**Computed density of states near the Fermi level, volume per atom and density across crystals of three elements**

The table lists the density of states near the Fermi level, volume per atom and density of 14 crystals of three elements, calculated with PBEsol in SIESTA 5.4.2. The column of mean atomic mass follows from composition alone.

| crystal | structure | mean atomic mass (u) | DOS within 0.2 eV of the Fermi level (states/eV per atom) | volume per atom (Å³) | density (g/cm³) |
|---|---|---|---|---|---|
| Y3Mg2Zn | P-3m1 | 63.45 | 1.173 | 24.673 | 4.270 |
| TiVSi4 | Amm2 | 35.19 | 0.514 | 13.386 | 4.366 |
| Ba2SnTe4 | I4/mmm | 129.11 | 0.829 | 39.873 | 5.377 |
| GeSn8C | Imm2 | 103.43 | 0.203 | 29.715 | 5.780 |
| TiGaSb | Fdd2 | 79.78 | 0.391 | 18.259 | 7.256 |
| Zr3NbN4 | Pm-3m | 52.83 | 0.389 | 11.539 | 7.602 |
| Cd3Ni4Ge3 | P2/m | 78.99 | 0.352 | 15.147 | 8.659 |
| TiTaSi | P3_212 | 85.63 | 0.847 | 15.606 | 9.111 |
| MnFeNi | P3m1 | 56.49 | 1.268 | 10.189 | 9.207 |
| NiPtSi2 | P4mm | 77.49 | 0.255 | 12.958 | 9.930 |
| ScAg2Au | Heusler | 114.42 | 0.630 | 17.495 | 10.860 |
| TaCo6W | P4/mmm | 89.80 | 0.952 | 11.350 | 13.138 |
| WMoN | Imma | 97.93 | 0.508 | 12.038 | 13.509 |
| Hf2Ta3C5 | R-3m | 95.99 | 0.276 | 11.437 | 13.937 |

Of the crystals listed, Hf2Ta3C5 has the highest density (13.937 g/cm³) and Y3Mg2Zn the lowest density (4.270 g/cm³). Where the density is higher, the volume per atom is usually smaller. The tendency does not hold for ScAg2Au and Zr3NbN4. Although ScAg2Au has the higher density, 10.860 g/cm³ compared with 7.602 g/cm³, its volume per atom of 17.495 Å³ is larger than the 11.539 Å³ of Zr3NbN4. For ScAg2Au the volume per atom is the larger, yet the density is also the higher. This is explained by the mean atomic mass: 114.42 u for ScAg2Au, compared with 52.83 u for Zr3NbN4. The tendency also fails for WMoN relative to MnFeNi. With a higher density of 13.509 g/cm³ compared with 9.207 g/cm³, WMoN nevertheless shows a larger volume per atom, 12.038 Å³ against 10.189 Å³. WMoN is denser than MnFeNi because its atoms are heavier on average (97.93 u against 56.49 u). This outweighs its larger volume per atom. The 3 crystals that contain tantalum have a mean density of 12.062 g/cm³, the others one of 7.892 g/cm³.